### Calculated maximum atomic spin moment and gap between filled and empty levels of selenium-doped crystals

This table gives maximum atomic spin moment and gap between filled and empty levels for 6 selenium-doped crystals. The values are not measured. They were calculated with LDA, using SIESTA. All structures had first been relaxed with r2SCAN. The properties were then calculated with another method.

| crystal | crystal structure | defect | max. spin moment of an atom (μB) | gap between filled and empty levels (eV) |
|---|---|---|---|---|
| RbKIBr | P4/mmm | Se-doped, cell of 32 atoms | 0.803 | 0.00 |
| CdCl2 | – | Se-doped, sheet, cell of 36 atoms | 0.718 | 0.21 |
| CsClO3 | R3m | Se-doped, cell of 35 atoms | 0.237 | 0.49 |
| BaBrF | P4/nmm | Se-doped, cell of 24 atoms | 0.794 | 0.00 |
| BaClF | P4/nmm | Se-doped, cell of 24 atoms | 0.800 | 0.00 |
| ZnI2 | – | Se-doped, sheet, cell of 36 atoms | 0.651 | 0.37 |

The maximum atomic spin moment is largest for Se-doped RbKIBr, at 0.803 μB, and smallest for Se-doped CsClO3, at 0.237 μB. The gap between filled and empty levels and the maximum atomic spin moment tend to move in opposite directions: a larger gap between filled and empty levels usually goes with a smaller maximum atomic spin moment.